## Table of band gaps for crystals of space group P1

14 crystals of space group P1 with their band gaps, calculated with PBE in Quantum ESPRESSO 7.5. Crystal structures relaxed with PBEsol before these calculations. Mean atomic mass follows from the formula, not from the calculations.

```
crystal       mean atomic mass (u)  band gap (eV)
ZrTiSi2O8                       27            4.2
Ba3GeSnB6O16                    34            3.5
HfSiGe2N4O2                     44            3.1
MgHgSi2S5O                      46            0.8
ZrHf2Si3N8                      46            2.7
K4ZnCd3O6                       47            0.8
GeSnSeS3                        61            1.8
ZrHf3O8                         63            4.0
ZrW3O8                          64            0.0
ReWMo2As4P4                     82            0.0
TeSe5                           87            0.3
In10SbAs6P3                     91            0.0
MgZn3Hg2Se6                     91            0.6
ZrCdAu6SeS5                    116            0.5
```

Crystals with a larger band gap mostly have a lower mean atomic mass. For ZrHf3O8 the band gap is larger than for MgHgSi2S5O (4.0 eV, 0.8 eV), but the mean atomic mass is higher (63 u, 46 u).

A further exception: although the band gap of MgZn3Hg2Se6 (0.6 eV) is larger than that of ZrW3O8 (0.0 eV), the mean atomic mass of MgZn3Hg2Se6 (91 u) is higher than that of ZrW3O8 (64 u). The 3 crystals that contain hafnium have a mean band gap of 3.3 eV, the others 1.1 eV. Some of these crystals exist only on paper, and calculations of this kind cannot tell whether they can be made.